Table of density and mean nearest-neighbour distance for crystals that contain sulfur

This table lists the density and mean nearest-neighbour distance of 8 crystals that contain sulfur, calculated with rev-vdW-DF2 in Quantum ESPRESSO 7.5. No calculation is needed for the mean atomic mass, since the formula fixes it. Not all of these crystals are necessarily possible to make. Calculations of this kind can't tell, and some of them exist only on paper.

```
crystal     structure  density (g/cm³)  mean atomic mass (u)  mean nearest-neighbour distance (Å)
SnPb4SeS4         R3m            7.191                   115                               2.9720
SnS            P4/nmm            4.973                    75                               2.7420
Ge8TeSe3S4         Cm            4.860                    67                               2.5185
Cu3Se2S        P4/nmm            5.840                    63                               2.3640
Ge4SnSeS4         R3m            4.717                    62                               2.6350
FeS            P4/nmm            4.570                    44                               2.1612
MgCuS2           P4mm            3.106                    38                               2.3824
SiS2             Ibam            2.101                    31                               2.1533
```

SnPb4SeS4 comes out on top for mean nearest-neighbour distance with 2.9720 Å, while SiS2 sits at the bottom with 2.1533 Å. Crystals with a larger mean nearest-neighbour distance tend to have a higher mean atomic mass as well. Compare Ge4SnSeS4 with Ge8TeSe3S4. Although the mean nearest-neighbour distance of Ge4SnSeS4 is larger (2.6350 Å against 2.5185 Å), its mean atomic mass is lower, at 62 u against 67 u.